This table holds calculated volume per atom, density and minimum direct gap for 9 crystals that contain selenium. The method was vdW-DF-cx, and the program was SIESTA 5.4.2.

```
crystal               volume per atom (Å³)  density (g/cm³)  minimum direct gap (eV)
SnSeS (P3m1)                         24.82            5.123                    0.955
Ba3SiSe (P3m1)                       37.80            4.561                    0.500
Mg2SeS (R3m)                         25.19            2.631                    2.820
GaAgSeS (I2_12_12_1)                 23.34            5.134                    0.750
Al2TeSe (P-3m1)                      28.00            3.863                    1.465
ScCu3Se3 (R-3)                       18.43            6.082                    0.970
Mg5Zn3Se7S (R3m)                     25.27            3.706                    1.704
ScCuSe2 (R-3m)                       24.88            4.445                    1.551
ZrHfSe2O2 (Pmm2)                     19.72            6.449                    0.746
```

A larger minimum direct gap usually goes with a lower density in this table. Not all pairs follow the trend. ScCu3Se3 has a larger minimum direct gap than Ba3SiSe (0.970 eV vs. 0.500 eV). Its density is higher, though: 6.082 g/cm³ vs. 4.561 g/cm³. Top of the range in density: ZrHfSe2O2, 6.449 g/cm³. Bottom: Mg2SeS, 2.631 g/cm³.